Volume per atom, bulk modulus and Young's modulus of crystals of three elements: calculated values

Listed below are 12 crystals of three elements with their volume per atom, bulk modulus and Young's modulus. These are calculated values, obtained with MACE-MPA-0 in MACE.

| crystal | volume per atom (Å³) | bulk modulus (GPa) | Young's modulus (GPa) |
|---|---|---|---|
| TaNbC2 (Pm) | 12.3 | 271 | 220.0 |
| TaNb2Sb (Ama2) | 18.7 | 214 | 234.2 |
| ReWO6 (Pmma) | 14.0 | 211 | 290.0 |
| Ir3RuSi8 (Cmmm) | 15.6 | 183 | 65.7 |
| CdNi3C (Pm-3m) | 11.5 | 174 | 171.4 |
| SiSn2C3 (Cmc2_1) | 14.2 | 149 | 191.6 |
| CoCuSi2 (Pmn2_1) | 12.5 | 141 | 150.7 |
| Zn2SeS (R3m) | 22.0 | 62 | 75.1 |
| Sn3SeS2 (P-3m1) | 26.0 | 53 | 53.5 |
| Zn2NiTe3 (Imm2) | 27.7 | 47 | 45.2 |
| Pb2SeS (Fd-3m) | 28.7 | 46 | 58.4 |
| RbOs2Se6 (Fd-3m) | 28.0 | 38 | 41.0 |

In the table, ReWO6 has the highest Young's modulus and RbOs2Se6 the lowest Young's modulus, with values of 290.0 GPa and 41.0 GPa respectively. There is a general tendency for the Young's modulus to be higher where the bulk modulus is higher. For TaNbC2 and ReWO6 the tendency is reversed. The bulk modulus is 271 GPa for TaNbC2 and 211 GPa for ReWO6, while the Young's modulus is 220.0 GPa and 290.0 GPa, so that the Young's modulus of TaNbC2 is lower despite its higher bulk modulus.